For 7 crystals that contain chromium we calculated the maximum atomic spin moments with LDA, using CP2K, and the results are collected in the table below. The geometries used here come from earlier relaxations with rev-vdW-DF2. The column of mean atomic masses is derived from the formulas, not from the calculations.

```
crystal    structure  max. spin moment of an atom (μB)  mean atomic mass (u)
CrNiO4          Amm2                             0.000                  29.1
CrCl3            R-3                             3.121                  39.6
CrGaS2Cl2       Pmm2                             3.155                  42.8
CrGaS2Br2       Pmm2                             3.168                  57.6
CrBr2      CdI2 type                             4.061                  70.6
CrBr3            R-3                             3.229                  72.9
CrTe2           Pa-3                             3.209                 102.4
```

The maximum atomic spin moment tends to follow the mean atomic mass, being larger for most crystals whose mean atomic mass is higher. A counterexample is CrTe2, whose mean atomic mass (102.4 u) is higher than that of CrBr2 (70.6 u) but whose maximum atomic spin moment (3.209 μB) is smaller than the value for CrBr2 (4.061 μB). Taken as a group, the 3 crystals that contain bromine average 3.486 μB in maximum atomic spin moment, against 2.371 μB for all other entries.